# Table of shear modulus, elastic constant C11 and volume per atom: crystals that contain tellurium

We calculated the shear modulus, elastic constant C11 and volume per atom of 16 crystals that contain tellurium with rVV10, using VASP 6.6.1. The results are collected in the table.

```json
[
  {"crystal": "ZrTeSe (P6_3mc)", "shear modulus (GPa)": 13.50, "C11 (GPa)": 88, "volume per atom (Å³)": 29.18},
  {"crystal": "Ga4TeSe3 (P3m1)", "shear modulus (GPa)": 15.78, "C11 (GPa)": 76, "volume per atom (Å³)": 27.32},
  {"crystal": "Ga4TeSeS2 (P3m1)", "shear modulus (GPa)": 17.79, "C11 (GPa)": 86, "volume per atom (Å³)": 25.46},
  {"crystal": "Hf3Te5Se (R3)", "shear modulus (GPa)": 19.06, "C11 (GPa)": 77, "volume per atom (Å³)": 30.81},
  {"crystal": "ZrTe2 (CdI2 type)", "shear modulus (GPa)": 19.34, "C11 (GPa)": 69, "volume per atom (Å³)": 31.55},
  {"crystal": "GeTe (R3m)", "shear modulus (GPa)": 21.32, "C11 (GPa)": 82, "volume per atom (Å³)": 29.43},
  {"crystal": "PbSb2Te2S2 (R-3m)", "shear modulus (GPa)": 21.61, "C11 (GPa)": 82, "volume per atom (Å³)": 30.13},
  {"crystal": "PdTe2 (Pa-3)", "shear modulus (GPa)": 22.19, "C11 (GPa)": 99, "volume per atom (Å³)": 26.00},
  {"crystal": "NbWTe4 (P-6m2)", "shear modulus (GPa)": 23.10, "C11 (GPa)": 102, "volume per atom (Å³)": 27.50},
  {"crystal": "WTe2 (R3m)", "shear modulus (GPa)": 25.11, "C11 (GPa)": 119, "volume per atom (Å³)": 26.96},
  {"crystal": "WMoTe4 (P-6m2)", "shear modulus (GPa)": 27.04, "C11 (GPa)": 116, "volume per atom (Å³)": 26.76},
  {"crystal": "WTe2 (P6_3/mmc)", "shear modulus (GPa)": 28.00, "C11 (GPa)": 120, "volume per atom (Å³)": 26.82},
  {"crystal": "W3MoTe8 (P-6m2)", "shear modulus (GPa)": 28.12, "C11 (GPa)": 121, "volume per atom (Å³)": 26.80},
  {"crystal": "MoTeSe (P6_3mc)", "shear modulus (GPa)": 29.03, "C11 (GPa)": 134, "volume per atom (Å³)": 23.87},
  {"crystal": "GeSnTe2 (P4/mmm)", "shear modulus (GPa)": 30.65, "C11 (GPa)": 82, "volume per atom (Å³)": 31.38},
  {"crystal": "WTeSe (P6_3mc)", "shear modulus (GPa)": 30.92, "C11 (GPa)": 145, "volume per atom (Å³)": 23.99}
]
```

In most cases, the crystals with a higher elastic constant C11 are those with a smaller volume per atom. One exception is WTe2 (R3m). Its elastic constant C11 is higher than that of Ga4TeSeS2 (119 GPa against 86 GPa), and still its volume per atom, at 26.96 Å³, is larger than that of Ga4TeSeS2, at 25.46 Å³. Another such case is GeTe compared with Ga4TeSe3. The elastic constant C11 of GeTe, 82 GPa, is higher than the 76 GPa found for Ga4TeSe3, yet the volume per atom of GeTe (29.43 Å³) is larger than that of Ga4TeSe3 (27.32 Å³). The elastic constant C11 ranges from 69 GPa for ZrTe2 to 145 GPa for WTeSe. If we separate the 6 crystals that contain tungsten from the rest, their mean elastic constant C11 is 120 GPa, against 88 GPa for the rest.